This table collects calculated lattice parameter a and maximum zone-centre phonon frequency without LO shift for 7 crystals of the WC type that contain aluminium. The calculations were carried out in GPAW with PBE.

```
crystal,a (Å),"max. phonon at Γ, no LO shift (cm⁻¹)"
AlAg,2.969,249.0
ZrAl,3.067,296.3
AlCu,2.802,304.3
TaAl,2.937,328.0
TiAl,2.882,337.4
AlNi,2.754,357.9
AlW,2.851,366.2
```

Crystals whose maximum zone-centre phonon frequency without LO shift is higher mostly turn out to have a smaller lattice parameter a. TiAl and AlCu are a case where the tendency fails, since TiAl has the higher maximum zone-centre phonon frequency without LO shift (337.4 cm⁻¹ compared with 304.3 cm⁻¹) but a lattice parameter a that is larger (2.882 Å compared with 2.802 Å). Of the crystals in the table, AlW has the highest maximum zone-centre phonon frequency without LO shift (366.2 cm⁻¹) and AlAg has the lowest maximum zone-centre phonon frequency without LO shift (249.0 cm⁻¹).